The table lists the formation energy, volume per atom, maximum atomic spin moment and degree of spin polarisation near the Fermi level of 6 crystals of space group Pmm2, as calculated with PBE in GPAW.

```
crystal   formation energy (eV/atom)  volume per atom (Å³)  max. spin moment of an atom (μB)  degree of spin polarisation (%)
KTiSO                         -1.660                22.337                              0.71                               93
LaCoTeO2                      -1.606                19.173                              2.00                               61
ZrCrS2                        -1.000                15.986                              2.37                               44
Co2NiIr                        0.014                12.000                              1.89                               29
FeCo7                          0.024                11.028                              2.47                               65
VSiSnC                         0.618                16.907                              1.36                                4
```

The volume per atom ranges from 11.028 Å³ for FeCo7 to 22.337 Å³ for KTiSO. Crystals with a larger maximum atomic spin moment tend to have a smaller volume per atom. The tendency is not followed by LaCoTeO2 and Co2NiIr. Although the maximum atomic spin moment of LaCoTeO2 is larger (2.00 μB against 1.89 μB), its volume per atom is larger than that of Co2NiIr (19.173 Å³ against 12.000 Å³). The mean volume per atom is 14.067 Å³ among the 3 crystals that contain cobalt and 18.410 Å³ among the others. Volumes calculated with PBE are usually slightly larger than measured ones, and densities are accordingly slightly too low.